This table holds band gap and effective electron mass of 16 crystals that contain germanium, each computed with GLLB-SC using GPAW. Before these runs, all structures were relaxed using r2SCAN.

<table>
<tr><th>crystal</th><th>structure</th><th>band gap (eV)</th><th>electron mass (mₑ)</th></tr>
<tr><td>Si11Ge5</td><td>Pm</td><td>0.813</td><td>0.272</td></tr>
<tr><td>Si10GeSn</td><td>Cm</td><td>0.846</td><td>0.269</td></tr>
<tr><td>Si2GeC</td><td>I-42d</td><td>1.040</td><td>0.252</td></tr>
<tr><td>K2Hg3Ge2S8</td><td>C2</td><td>2.709</td><td>0.437</td></tr>
<tr><td>ZrZn4SiGeSnN8</td><td>P1</td><td>3.062</td><td>0.277</td></tr>
<tr><td>SiGe5N8</td><td>R-3m</td><td>3.911</td><td>0.327</td></tr>
<tr><td>SrGe6N8</td><td>Imm2</td><td>4.851</td><td>0.717</td></tr>
<tr><td>Si5Ge7N16</td><td>P1</td><td>5.150</td><td>0.363</td></tr>
<tr><td>SiGeO4</td><td>Cmmm</td><td>5.514</td><td>0.389</td></tr>
<tr><td>Mg2SiGeN4</td><td>Pc</td><td>5.789</td><td>0.333</td></tr>
<tr><td>Ba6SiGeO10</td><td>I-42m</td><td>5.997</td><td>0.565</td></tr>
<tr><td>ScInSiGeO7</td><td>P1</td><td>6.160</td><td>0.481</td></tr>
<tr><td>GeO2</td><td>C222_1</td><td>6.529</td><td>0.535</td></tr>
<tr><td>SiGeO4</td><td>Fmmm</td><td>7.282</td><td>0.595</td></tr>
<tr><td>HfSi2GeO8</td><td>P3m1</td><td>7.387</td><td>0.733</td></tr>
<tr><td>Si2GeO6</td><td>C222</td><td>8.175</td><td>0.597</td></tr>
</table>

- As a rule, though not without exceptions, a crystal with a larger effective electron mass also has a larger band gap.
- SrGe6N8 and ScInSiGeO7 run against this: SrGe6N8 has the larger effective electron mass (0.717 mₑ against 0.481 mₑ), yet its band gap is smaller, 4.851 eV against 6.160 eV.
- The effective electron mass ranges from 0.252 mₑ for Si2GeC to 0.733 mₑ for HfSi2GeO8.
- The mean effective electron mass is 0.556 mₑ among the 7 crystals that contain oxygen and 0.361 mₑ among the rest.